This table covers 10 crystals of space group Cc that contain oxygen. Listed are density and band gap, calculated at the PBEsol level with VASP 6.6.1. The mean atomic mass column is derived from the formula and was not calculated.

```
crystal   density (g/cm³)  mean atomic mass (u)  band gap (eV)
LiNbSO2              4.12                 32.78            0.7
AsNO                 3.83                 34.98            2.3
Hf2N2O              10.83                 80.20            2.3
SiCO4                2.76                 17.35            6.7
SrGa2O4              4.81                 41.58            2.9
GeAs2CO              5.09                 50.10            0.7
AlGaPbO4             5.97                 52.56            3.7
BaGa2O4              5.13                 48.68            3.0
Sr2SeSO2             4.21                 53.04            1.1
WSnO5                7.54                 54.65            1.5
```

In most pairs of crystals, the one with the higher mean atomic mass also has the higher density. Compare Sr2SeSO2 and BaGa2O4: Sr2SeSO2 has the higher mean atomic mass (53.04 u, 48.68 u), yet its density of 4.21 g/cm³ is lower than that of BaGa2O4, 5.13 g/cm³. Sr2SeSO2 is less dense than BaGa2O4 despite its heavier atoms. Each atom of Sr2SeSO2 occupies 20.9 Å³, compared with 15.8 Å³ for BaGa2O4, and that accounts for the difference. At the top of the density range is Hf2N2O with 10.83 g/cm³. At the bottom is SiCO4 with 2.76 g/cm³.

These calculations do not show whether all of these crystals can be made. Some exist only on paper.